### Crystals that contain gallium: calculated effective electron mass and band gap

This screening covered 9 crystals that contain gallium. Their effective electron mass and band gap were computed with PBE+D3(BJ) in GPAW 26.7.0 and are collected in the table. All calculations start from structures previously relaxed with PBEsol.

| crystal | structure | electron mass (mₑ) | band gap (eV) |
|---|---|---|---|
| Al2Ga2SbAsP2 | Pm | 0.160 | 0.36 |
| AlGa2In2As5 | P1 | 0.031 | 0.46 |
| Al2Ga2InSb5 | C2 | 0.038 | 0.59 |
| Ga2HgSe4 | I-4 | 0.114 | 1.07 |
| AlGaIn2SeS3 | Pm | 0.381 | 1.21 |
| AlGaCu2S4 | I-4 | 0.184 | 1.26 |
| Ga2CdSe4 | I-4 | 0.141 | 1.49 |
| LiGaS2 | P-3m1 | 0.409 | 1.52 |
| Ga2HgS4 | I-4 | 0.198 | 1.75 |

AlGa2In2As5 and LiGaS2 mark the lower and upper limits of the effective electron mass, with 0.031 mₑ and 0.409 mₑ respectively. In this set, a larger band gap generally comes with a larger effective electron mass, although the relation is not strict. The rule does not hold for every pair. Although Al2Ga2InSb5 has the larger band gap (0.59 eV, compared with 0.36 eV for Al2Ga2SbAsP2), its effective electron mass of 0.038 mₑ is smaller than the 0.160 mₑ of Al2Ga2SbAsP2. The same kind of exception appears for Ga2CdSe4 and AlGaIn2SeS3. With 1.49 eV, Ga2CdSe4 has a larger band gap than AlGaIn2SeS3, which has 1.21 eV. Even so, the effective electron mass of Ga2CdSe4 (0.141 mₑ) is smaller than that of AlGaIn2SeS3 (0.381 mₑ). For the other crystals the mean effective electron mass is 0.097 mₑ, whereas the 4 crystals that contain sulfur average 0.293 mₑ.

The band gaps here were calculated with PBE+D3(BJ), which usually gives values smaller than measured ones. It should be kept in mind that such calculations cannot tell us whether every one of these crystals can actually be made. Some are known only on paper.